### Computed volume per atom, density and formation energy of selected crystals of space group Pmmm

This table holds calculated volume per atom, density and formation energy for 13 crystals of space group Pmmm. The calculations were done in VASP at the r2SCAN level. The mean atomic mass in the table is not a result of the calculations. It follows directly from the formula.

| crystal | volume per atom (Å³) | mean atomic mass (u) | density (g/cm³) | formation energy (eV/atom) |
|---|---|---|---|---|
| TaVW2 | 15.775 | 150 | 15.78 | -0.0546 |
| K3NaH4 | 20.413 | 18 | 1.47 | -0.2612 |
| CoNiPd2Si8 | 14.187 | 46 | 5.41 | -0.2755 |
| TaCoIrRu | 13.807 | 133 | 16.03 | -0.3575 |
| Hf4AlGaPt2 | 17.962 | 150 | 13.88 | -0.7091 |
| Ca3GeSe4 | 25.457 | 64 | 4.15 | -1.7394 |
| BaSrNbPbO6 | 15.389 | 62 | 6.70 | -2.6140 |
| Nb3VO8 | 11.523 | 38 | 5.50 | -2.8117 |
| TaNbO4 | 11.786 | 56 | 7.93 | -2.8231 |
| ZrHfSi2O8 | 10.442 | 38 | 6.01 | -3.0410 |
| Ca3MgO4 | 12.831 | 26 | 3.37 | -3.1025 |
| Ti2TaNbO8 | 11.218 | 41 | 6.14 | -3.1245 |
| ZrHf3O8 | 10.720 | 63 | 9.74 | -3.8202 |

The volume per atom ranges from 10.442 Å³ for ZrHfSi2O8 to 25.457 Å³ for Ca3GeSe4. On the whole, a larger volume per atom goes together with a higher formation energy in this table.

Compare Ca3GeSe4 with TaVW2. The volume per atom of Ca3GeSe4 is larger (25.457 Å³ against 15.775 Å³), while its formation energy is lower (-1.7394 eV/atom against -0.0546 eV/atom), contrary to the tendency. Hf4AlGaPt2 and CoNiPd2Si8 form a further exception. Of the two, Hf4AlGaPt2 has the larger volume per atom, 17.962 Å³ versus 14.187 Å³ for CoNiPd2Si8. Its formation energy, however, is lower: -0.7091 eV/atom for Hf4AlGaPt2 and -0.2755 eV/atom for CoNiPd2Si8. The 7 crystals that contain oxygen have a mean volume per atom of 11.987 Å³. For the others, the mean is 17.933 Å³.